# Crystals of space group R3 and their calculated band gap, degree of spin polarisation near the Fermi level, maximum atomic spin moment and mean nearest-neighbour distance

Calculations with Quantum ESPRESSO at the PBEsol level supply the band gap, degree of spin polarisation near the Fermi level, maximum atomic spin moment and mean nearest-neighbour distance of the 8 crystals of space group R3 assembled in the table.

| crystal | band gap (eV) | degree of spin polarisation (%) | max. spin moment of an atom (μB) | mean nearest-neighbour distance (Å) |
|---|---|---|---|---|
| V2IrRuO6 | 0.00 | 100 | 1.191 | 1.95 |
| Co3Ni3Pd | 0.00 | 72 | 1.800 | 2.43 |
| Co3PdPt3 | 0.00 | 57 | 1.958 | 2.59 |
| Cr2GaCuSe6 | 0.00 | 54 | 2.381 | 2.41 |
| ScCr2CuSe6 | 0.00 | 47 | 2.445 | 2.49 |
| Fe3PdIr3 | 0.00 | 8 | 2.645 | 2.58 |
| Fe3Co3Pd | 0.00 | 62 | 2.654 | 2.46 |
| V2MnRuO6 | 0.00 | 94 | 3.296 | 1.94 |

- The data suggest that the mean nearest-neighbour distance is generally smaller in crystals whose degree of spin polarisation near the Fermi level is higher.
- One pair that goes against it is Co3PdPt3 and ScCr2CuSe6. Although Co3PdPt3 has the higher degree of spin polarisation near the Fermi level, 57 % compared with 47 %, its mean nearest-neighbour distance of 2.59 Å is larger than the 2.49 Å of ScCr2CuSe6.
- The mean nearest-neighbour distance spans the range from 1.94 Å for V2MnRuO6 to 2.59 Å for Co3PdPt3.

Band gaps obtained with PBEsol generally fall below the measured values.